This table covers 10 crystals of 5 elements. It shows elastic constant C44, elastic constant C13 and maximum zone-centre phonon frequency without LO shift. Each value is a PET-OMat-S result from UPET 0.3.1.

| crystal | structure | C44 (GPa) | C13 (GPa) | max. phonon at Γ, no LO shift (cm⁻¹) |
|---|---|---|---|---|
| Mg2FeNi4RhC2 | I4/mmm | 74.51 | 96.8 | 779 |
| Mg2MnNi4RhC2 | I4/mmm | 75.04 | 87.3 | 777 |
| SrFeReAsO6 | R3 | 20.72 | 40.4 | 768 |
| Ta2Nb2CrWN6 | P-6 | 133.67 | 171.0 | 667 |
| TaNbV2CN3 | P4mm | 66.10 | 173.1 | 653 |
| Hf2TaNbCN3 | P4mm | 106.34 | 117.6 | 610 |
| NaLi2ZrCuSe4 | P-42m | 6.12 | 15.0 | 362 |
| NaLi2CuMoSe4 | P-42m | 1.95 | 18.9 | 344 |
| MnCuAgSiTe4 | I-4 | 23.19 | 37.3 | 321 |
| CdCuAgSnSe4 | I-4 | 22.62 | 41.7 | 209 |

Compare the two ends. Ta2Nb2CrWN6 shows the highest elastic constant C44, 133.67 GPa. NaLi2CuMoSe4 shows the lowest elastic constant C44, 1.95 GPa. In most cases, the elastic constant C13 is higher when the elastic constant C44 is higher. This is a tendency, not a law. Take Mg2MnNi4RhC2 and TaNbV2CN3. Mg2MnNi4RhC2 has the higher elastic constant C44, 75.04 GPa against 66.10 GPa. But its elastic constant C13 is lower, 87.3 GPa against 173.1 GPa.